### Calculated bulk modulus and Poisson's ratio for crystals that contain indium

We calculate the bulk modulus and Poisson's ratio of 12 crystals that contain indium with MACE-MPA-0+D3(BJ), running MACE 0.3.16, and collect the results in this table. We derive the mean atomic mass from the chemical formula, not from the calculations. These results describe crystals that may or may not be made in practice, and some of them exist only on paper.

```json
[
  {"crystal": "Al2Ga9InSe3S9", "structure": "P31m", "bulk modulus (GPa)": 36.88, "mean atomic mass (u)": 55.1, "Poisson's ratio": 0.246},
  {"crystal": "Li4Ga3InSe8", "structure": "R3m", "bulk modulus (GPa)": 37.28, "mean atomic mass (u)": 61.5, "Poisson's ratio": 0.334},
  {"crystal": "GaIn4Sb3As2", "structure": "Cm", "bulk modulus (GPa)": 48.62, "mean atomic mass (u)": 104.4, "Poisson's ratio": 0.327},
  {"crystal": "GaInP6O18", "structure": "P1", "bulk modulus (GPa)": 54.52, "mean atomic mass (u)": 25.3, "Poisson's ratio": 0.202},
  {"crystal": "GaIn3As4", "structure": "Amm2", "bulk modulus (GPa)": 58.19, "mean atomic mass (u)": 89.2, "Poisson's ratio": 0.334},
  {"crystal": "GaIn4As5", "structure": "Imm2", "bulk modulus (GPa)": 58.96, "mean atomic mass (u)": 90.4, "Poisson's ratio": 0.334},
  {"crystal": "GaIn3P4", "structure": "Amm2", "bulk modulus (GPa)": 74.12, "mean atomic mass (u)": 67.3, "Poisson's ratio": 0.312},
  {"crystal": "Al5InP6", "structure": "P31m", "bulk modulus (GPa)": 92.76, "mean atomic mass (u)": 36.3, "Poisson's ratio": 0.312},
  {"crystal": "AlIn5P2N4", "structure": "Cm", "bulk modulus (GPa)": 101.82, "mean atomic mass (u)": 59.9, "Poisson's ratio": 0.348},
  {"crystal": "Sc2GaInO6", "structure": "R-3", "bulk modulus (GPa)": 138.94, "mean atomic mass (u)": 37.0, "Poisson's ratio": 0.293},
  {"crystal": "LuInSi2O7", "structure": "C2", "bulk modulus (GPa)": 150.20, "mean atomic mass (u)": 41.6, "Poisson's ratio": 0.309},
  {"crystal": "LaSc4InN6", "structure": "C2/m", "bulk modulus (GPa)": 173.22, "mean atomic mass (u)": 43.1, "Poisson's ratio": 0.244}
]
```

Crystals with a higher mean atomic mass mostly have a higher Poisson's ratio as well. Compare GaIn4Sb3As2 with AlIn5P2N4: GaIn4Sb3As2 has a higher mean atomic mass (104.4 u against 59.9 u), and still its Poisson's ratio is lower (0.327 against 0.348).